**Formation energy and mean nearest-neighbour distance of crystals that contain cadmium**

The table lists the formation energy and mean nearest-neighbour distance of 14 crystals that contain cadmium. All values were calculated with PBEsol+D3 in SIESTA.

```
crystal	formation energy (eV/atom)	mean nearest-neighbour distance (Å)
Cd2HgS3 (I-4m2)	-0.659	2.50
Mg2ZnCdO4 (Pm)	-2.021	1.99
Cd4TeS3 (P3m1)	-0.588	2.52
LiCdAs (half-Heusler)	-0.485	2.68
MgZnCdS3 (P3m1)	-1.004	2.39
Cd2HgSe2S (I-4m2)	-0.471	2.57
CdSnO3 (R3c)	-1.545	2.10
Cd6Se5S (P31m)	-0.561	2.57
CdHg2S3 (Cm)	-0.464	2.51
CdHg2Se3 (Cm)	-0.308	2.62
CdO (wurtzite)	-1.090	2.19
CdHgSeS (P3m1)	-0.470	2.53
Cd5HgSeS5 (P31m)	-0.623	2.51
MgCdCl4 (C2/m)	-1.652	2.54
```

The formation energy ranges from -2.021 eV/atom for Mg2ZnCdO4 to -0.308 eV/atom for CdHg2Se3. Sorting by formation energy roughly sorts by mean nearest-neighbour distance in the same direction. The match is not exact. Cd2HgS3 and MgCdCl4 do not fit the tendency. The formation energy is -0.659 eV/atom for Cd2HgS3 and -1.652 eV/atom for MgCdCl4. The mean nearest-neighbour distance is 2.50 Å for Cd2HgS3 and 2.54 Å for MgCdCl4, so the mean nearest-neighbour distance of Cd2HgS3 is smaller.